## Calculated values of gap between filled and empty levels and maximum shift of a host atom for a set of point defects in crystals that contain aluminium

We ran r2SCAN calculations in the unnamed code for 17 point defects in crystals that contain aluminium, and the table shows the resulting gap between filled and empty levels and maximum shift of a host atom.

```
crystal      crystal structure                                                    defect  gap between filled and empty levels (eV)  max. shift of a host atom (Å)
Y3Sc2Al3O12              Ia-3d                       Sc-on-Al antisite, cell of 80 atoms                                      5.09                           0.19
ScAlGaInO6                  R3                       Al-on-In antisite, cell of 40 atoms                                      4.05                           0.22
Sc2AlIn2N5                 R3m         Al-on-Sc antisite (site 2 of 2), cell of 40 atoms                                      1.99                           0.08
Y2ScAlO6                    R3  O vacancy (next to 1 Al, 1 Sc and 2 Y), cell of 39 atoms                                      1.79                           0.06
Zn3AlInO6                  R3m                 O vacancy (site 6 of 6), cell of 32 atoms                                      1.50                           0.26
ScZn3AlO6                  R3m                 O vacancy (site 6 of 6), cell of 32 atoms                                      1.37                           0.41
Al2SbP                    P3m1                        Sb-on-P antisite, cell of 36 atoms                                      0.79                           0.22
Ga3AlN4                   P3m1                              Al vacancy, cell of 31 atoms                                      0.57                           0.26
Al5GaN6                     Cm                 N vacancy (site 3 of 6), cell of 35 atoms                                      0.18                           0.10
ZnAlInSe4                  I-4                              Al vacancy, cell of 34 atoms                                      0.02                           0.10
AlGa2In5Sb8               Amm2                         Li interstitial, cell of 33 atoms                                      0.00                           0.08
Al4CdP4Se                  R3m          P-on-Al antisite (site 1 of 4), cell of 40 atoms                                      0.00                           0.12
LiAlO2                    R-3m                              Li vacancy, cell of 63 atoms                                      0.00                           0.09
Al5Ga3AsP7                 R3m                         Ga interstitial, cell of 49 atoms                                      0.00                           0.24
Al2InSb3                    Cm                In vacancy (site 2 of 2), cell of 23 atoms                                      0.00                           0.31
AlIn2As3                  P3m1                              Al vacancy, cell of 23 atoms                                      0.00                           0.43
Na7Al3O8                   P-1                Na vacancy (site 7 of 7), cell of 35 atoms                                      0.00                           0.28
```

The mean gap between filled and empty levels is 2.86 eV for the 5 crystals that contain scandium and 0.26 eV for all the others. Knowing the maximum shift of a host atom of a crystal here tells you little about its gap between filled and empty levels.